# Calculated maximum atomic spin moment and density of states near the Fermi level of films with (110) faces

This table collects the calculated maximum atomic spin moment and density of states near the Fermi level of 11 films with (110) faces. CP2K serves for all calculations, which use PBE. The geometries stem from an earlier relaxation at the PBEsol level.

| crystal | crystal structure | film | max. spin moment of an atom (μB) | DOS within 0.2 eV of the Fermi level (states/eV per atom) |
|---|---|---|---|---|
| Al2Fe3Co5(110) | – | 10 Å, Al at the surface | 2.7 | 0.5 |
| TiCo(110) | CsCl type | 8.3 Å | 0.7 | 0.7 |
| FePt(110) | P4/mmm | 3.8 Å | 3.3 | 0.9 |
| Ti2ZnAg(110) | P4/mmm | 6.0 Å | 0.3 | 1.3 |
| NiCu(110) | P4/mmm | 3.5 Å | 0.8 | 1.2 |
| GaFe3(110) | Fm-3m | 4.0 Å | 2.8 | 1.0 |
| Al2CoAg(110) | – | 8 Å, Al at the surface | 0.0 | 0.5 |
| FeRu2Pb(110) | Heusler | 8.8 Å | 3.2 | 1.2 |
| FeCo2Si(110) | Heusler | 3.9 Å | 3.1 | 0.8 |
| CoSi(110) | CsCl type | 7.8 Å | 0.5 | 0.6 |
| Mn2Ni5W3(110) | – | 9 Å, Mn at the surface | 4.0 | 0.9 |

We find no clear trend linking the maximum atomic spin moment to the density of states near the Fermi level across these crystals. For the 5 entries that contain iron, the average maximum atomic spin moment comes to 3.0 μB, while the remaining entries average 1.1 μB.